### Calculated values of bulk modulus, density, band gap and Debye temperature for crystals that contain tellurium

We report the bulk modulus, density, band gap and Debye temperature of 8 crystals that contain tellurium. Each value was calculated with PBE, as implemented in Quantum ESPRESSO.

| crystal | bulk modulus (GPa) | density (g/cm³) | band gap (eV) | elastic Debye temperature (K) |
|---|---|---|---|---|
| Pb4Te3Se (Pm-3m) | 40.40 | 7.857 | 0.170 | 179 |
| Pb2TeSe (P4/mmm) | 42.18 | 7.859 | 0.210 | 184 |
| Pb4TeSe3 (Pm-3m) | 44.23 | 7.874 | 0.289 | 189 |
| MnTe (rock salt) | 45.04 | 6.332 | 0.000 | 246 |
| CdTe (rock salt) | 47.18 | 6.953 | 0.000 | 179 |
| Zn3Te2Se (Imm2) | 47.78 | 5.354 | 0.928 | 232 |
| ZnBe2CdTeSe3 (Pmm2) | 57.04 | 5.065 | 0.946 | 280 |
| CrTe (rock salt) | 61.04 | 6.329 | 0.000 | 251 |

Crystals with a higher density tend to have a lower bulk modulus. Pb4TeSe3 departs from this trend. Its density is higher than that of Pb4Te3Se (7.874 g/cm³ against 7.857 g/cm³), yet its bulk modulus is higher (44.23 GPa against 40.40 GPa). Although their density is almost equal, at 6.332 g/cm³ for MnTe and 6.329 g/cm³ for CrTe, the two differ clearly in bulk modulus: 45.04 GPa against 61.04 GPa. The bulk modulus is highest for CrTe (61.04 GPa) and lowest for Pb4Te3Se (40.40 GPa). Calculations with PBE usually underestimate band gaps relative to measurement.